### Calculated band gaps of crystals of space group Pmn2_1

For 9 crystals of space group Pmn2_1, we calculated band gaps with MS2, using VASP. The results are given in the following table. Structural relaxation had been done separately, with PBE, prior to the calculations reported here. Unlike the other columns, the mean atomic mass is taken from the formula and not from the calculations.

| crystal | band gap (eV) | mean atomic mass (u) |
|---|---|---|
| TaNbSe5 | 0.81 | 95.5 |
| TaNbS5 | 1.14 | 62.0 |
| TiPdSi2 | 0.00 | 52.6 |
| TaNbO5 | 2.36 | 50.6 |
| ScNbSi2 | 0.00 | 48.5 |
| CoCuSi2 | 0.00 | 44.7 |
| CsClO3 | 5.84 | 43.3 |
| MnCoB2 | 0.00 | 33.9 |
| SiGeO4 | 2.94 | 27.5 |

The series TaNbO5 2.36 eV, TaNbS5 1.14 eV, TaNbSe5 0.81 eV replaces one element by the next one down the same group, and the band gap decreases with every step. Comparing the band gap with the mean atomic mass across the table reveals no consistent pattern. Crystals that contain oxygen, of which there are 3, show a mean band gap of 3.71 eV, while the other crystals average 0.33 eV.